The calculations covered 10 crystals of space group Pmm2 that contain tellurium. They were done in Quantum ESPRESSO with rev-vdW-DF2. The table records the lattice parameter c and mean nearest-neighbour distance for each.

| crystal | c (Å) | mean nearest-neighbour distance (Å) |
|---|---|---|
| NbW2MoTe8 | 6.206 | 2.7479 |
| VMo3Te6S2 | 5.969 | 2.6034 |
| W3MoTe2Se6 | 5.818 | 2.5751 |
| Pt3MoTe2Se6 | 6.126 | 2.5766 |
| Ta3MoTe2Se6 | 6.058 | 2.6132 |
| WMo3Te8 | 6.149 | 2.7392 |
| NbReW2Te8 | 6.158 | 2.7384 |
| TiWMo2Te8 | 6.243 | 2.7454 |
| ReW2MoTe8 | 6.164 | 2.7255 |
| VWMo2Te8 | 6.172 | 2.7189 |

We saw a tendency in the table. Where the mean nearest-neighbour distance was larger, the lattice parameter c was mostly larger too. WMo3Te8 went against this. Its mean nearest-neighbour distance was larger than that of VWMo2Te8 (2.7392 Å against 2.7189 Å). Yet its lattice parameter c was smaller: 6.149 Å against 6.172 Å.

The 3 crystals that contain selenium had a mean lattice parameter c of 6.001 Å. The others averaged 6.152 Å. The largest lattice parameter c belonged to TiWMo2Te8. It came to 6.243 Å. The smallest belonged to W3MoTe2Se6, at 5.818 Å.